Surface energy and mean nearest-neighbour distance for films with (10-10) faces

Listed below are 10 films with (10-10) faces with their surface energy and mean nearest-neighbour distance, all calculated with PET-OMat-S in UPET.

| crystal | crystal structure | film | surface energy (J/m²) | mean nearest-neighbour distance (Å) |
|---|---|---|---|---|
| ZrOs2(10-10) | P6_3/mmc | 13.4 Å | 2.5 | 2.68 |
| ScInS3(10-10) | P6_3/mmc | 14.4 Å | 0.4 | 2.53 |
| ScVC2(10-10) | R-3m | 5.3 Å | 2.6 | 1.91 |
| AlNi(10-10) | R-3m | 4.7 Å | 1.4 | 2.42 |
| CrGeTe2(10-10) | P-3m1 | 10.8 Å | 0.2 | 2.82 |
| CaNi2Si(10-10) | P6_3/mmc | 10.3 Å | 1.6 | 2.45 |
| Zr2NbN3(10-10) | P-3m1 | 11.1 Å | 2.2 | 2.16 |
| RuRe(10-10) | R-3m | 4.7 Å | 2.8 | 2.50 |
| CdPbSe2(10-10) | P6_3mc | 11.0 Å | 0.1 | 2.74 |
| LiC6(10-10) | P6/mmm | 7.5 Å | 3.8 | 1.50 |

At 2.82 Å, the mean nearest-neighbour distance of CrGeTe2(10-10) is the largest listed. LiC6(10-10) sits at the other end with 1.50 Å. Across the table, surface energy mostly falls as mean nearest-neighbour distance increases, so a larger mean nearest-neighbour distance tends to mean a lower surface energy.

For ZrOs2(10-10) (mean nearest-neighbour distance 2.68 Å, surface energy 2.5 J/m²) and AlNi(10-10) (mean nearest-neighbour distance 2.42 Å, surface energy 1.4 J/m²), the tendency fails: the larger mean nearest-neighbour distance belongs to ZrOs2(10-10), yet its surface energy is higher. ScInS3(10-10) and RuRe(10-10) have nearly the same mean nearest-neighbour distance (2.53 Å and 2.50 Å) but clearly different surface energy: 0.4 J/m² against 2.8 J/m².